Each row is one of 8 crystals that contain iron. The columns give the mean nearest-neighbour distance, density of states near the Fermi level, degree of spin polarisation near the Fermi level and density. These are calculated values, obtained with PBEsol in VASP.

```
crystal,structure,mean nearest-neighbour distance (Å),DOS within 0.2 eV of the Fermi level (states/eV per atom),degree of spin polarisation (%),density (g/cm³)
FeCoPt2,I-4m2,2.64,0.90,48.68,15.9
Fe3Co3PtW,P-4m2,2.53,0.97,29.27,12.8
MnFe6Co,R-3m,2.41,0.97,31.58,8.6
Fe6Si,R-3m,2.39,0.89,37.53,8.0
FeSi,rock salt,2.32,1.40,59.75,5.6
MnFe5Co2Pd2,Amm2,2.42,0.97,20.07,9.3
FeCoNi6,Fm-3m,2.46,1.21,76.28,9.2
AlFe3N4,R3m,1.81,0.69,3.98,5.5
```

As a rule of thumb, a higher density comes with a larger mean nearest-neighbour distance in this table. Some crystals do not follow it. One exception is MnFe5Co2Pd2. It has a higher density than FeCoNi6 (9.3 g/cm³ against 9.2 g/cm³), but its mean nearest-neighbour distance is smaller (2.42 Å against 2.46 Å). Of the crystals listed, 5 contain cobalt. On average their density is 11.2 g/cm³. The other crystals average 6.4 g/cm³.